## Mean nearest-neighbour distance, maximum zone-centre phonon frequency without LO shift, minimum direct gap and lattice parameter c for a set of crystals of space group I-42d

Using the unnamed code with r2SCAN+D4, the mean nearest-neighbour distance, maximum zone-centre phonon frequency without LO shift, minimum direct gap and lattice parameter c were calculated for 8 crystals of space group I-42d, and the table below gives the values.

| crystal | mean nearest-neighbour distance (Å) | max. phonon at Γ, no LO shift (cm⁻¹) | minimum direct gap (eV) | c (Å) |
|---|---|---|---|---|
| AgGaS2 | 2.3443 | 366.24 | 1.612 | 10.3309 |
| LiAlSe2 | 2.4272 | 387.24 | 3.511 | 10.7373 |
| LiGaSe2 | 2.4376 | 350.60 | 2.755 | 10.7968 |
| GaCuSe2 | 2.4029 | 250.05 | 0.626 | 11.0510 |
| Ga2SiS | 2.3830 | 416.90 | 1.948 | 11.1888 |
| LiInSe2 | 2.5504 | 354.81 | 2.149 | 11.7020 |
| InAgSe2 | 2.6114 | 210.91 | 0.407 | 11.8209 |
| In2AsP | 2.5741 | 323.74 | 0.601 | 11.9651 |

In most cases, a crystal with a larger lattice parameter c also has a larger mean nearest-neighbour distance. Compared with LiAlSe2, Ga2SiS has the larger lattice parameter c (11.1888 Å against 10.7373 Å). Even so, its mean nearest-neighbour distance is smaller: 2.3830 Å against 2.4272 Å. Along the series LiAlSe2 2.4272 Å, LiGaSe2 2.4376 Å, LiInSe2 2.5504 Å, in which one element moves down its group, the mean nearest-neighbour distance rises at each step.